For 8 crystals that contain scandium, the mean nearest-neighbour distance and density were calculated in UPET 0.3.1 at the PET-OMat-S level and are listed in the table. The column for mean atomic mass is taken from the formula of each crystal rather than calculated.

```
crystal      structure  mean atomic mass (u)  mean nearest-neighbour distance (Å)  density (g/cm³)
LaScSb4           Amm2                111.82                                3.136              6.8
YScIn2N4            C2                 52.44                                2.319              6.6
Sc2Al2In3N7        R3m                 41.88                                2.208              6.2
La2ScAlN4          R3m                 50.72                                2.371              6.0
Sc2GaInN4        I-4m2                 41.31                                2.185              5.9
Sc2Al2InN5        C2/c                 32.87                                2.111              5.1
Sc4AlGeC2        P-6m2                 37.93                                2.476              3.6
Na3ScF6          Fm-3m                 22.79                                2.226              2.5
```

There is a general tendency for the mean atomic mass to be higher in crystals where the density is higher. Compare Sc2Al2In3N7 and La2ScAlN4: the density of Sc2Al2In3N7 is higher (6.2 g/cm³ against 6.0 g/cm³), while its mean atomic mass of 41.88 u is lower than the 50.72 u of La2ScAlN4. The 5 crystals that contain nitrogen have a mean density of 6.0 g/cm³, the others one of 4.3 g/cm³. At the two ends of the density range are LaScSb4, with 6.8 g/cm³, and Na3ScF6, with 2.5 g/cm³.